Crystals of three elements and their density and mean nearest-neighbour distance

We consider here 17 crystals of three elements, whose density and mean nearest-neighbour distance were computed with SevenNet-l3i5 in SevenNet and are listed in the table that follows. The column giving the mean atomic mass is derived from the formula, not from the calculations.

| crystal | structure | density (g/cm³) | mean atomic mass (u) | mean nearest-neighbour distance (Å) |
|---|---|---|---|---|
| AlB5N6 | P3m1 | 3.401 | 14 | 1.581 |
| NbSi7C8 | R3m | 3.655 | 24 | 1.910 |
| CdCo3O4 | P3m1 | 5.551 | 44 | 1.999 |
| AlIn5N6 | P31m | 6.298 | 57 | 2.060 |
| Sc3InN4 | Pmmn | 4.546 | 38 | 2.146 |
| Ba3GeO5 | I4/mcm | 5.767 | 63 | 2.212 |
| TaNbC2 | P4/mmm | 10.910 | 74 | 2.246 |
| Zr3C2N | I4/mmm | 6.683 | 52 | 2.337 |
| Zn2TeS | Cm | 4.849 | 73 | 2.461 |
| GaAlAs2 | P3m1 | 4.320 | 62 | 2.482 |
| YAl8Cu4 | I4/mmm | 4.660 | 43 | 2.638 |
| LiMgAs | half-Heusler | 2.941 | 35 | 2.690 |
| MnCdSe2 | P-3m1 | 6.056 | 81 | 2.780 |
| TiPd2Sn | Heusler | 9.293 | 95 | 2.803 |
| ZrSnTe4 | P-4m2 | 6.135 | 120 | 3.045 |
| CdSnTe2 | Cmmm | 6.566 | 122 | 3.071 |
| KPbBr3 | cubic perovskite | 3.797 | 97 | 3.231 |

In most cases, the crystal with the larger mean nearest-neighbour distance of a given pair is also the one with the higher mean atomic mass. Compare LiMgAs with Ba3GeO5. With 2.690 Å against 2.212 Å, LiMgAs has a larger mean nearest-neighbour distance, yet its mean atomic mass of 35 u is lower than the 63 u of Ba3GeO5. Likewise, YAl8Cu4 has a larger mean nearest-neighbour distance than TaNbC2 (2.638 Å and 2.246 Å respectively), but the mean atomic mass of YAl8Cu4, at 43 u, is lower than that of TaNbC2, at 74 u.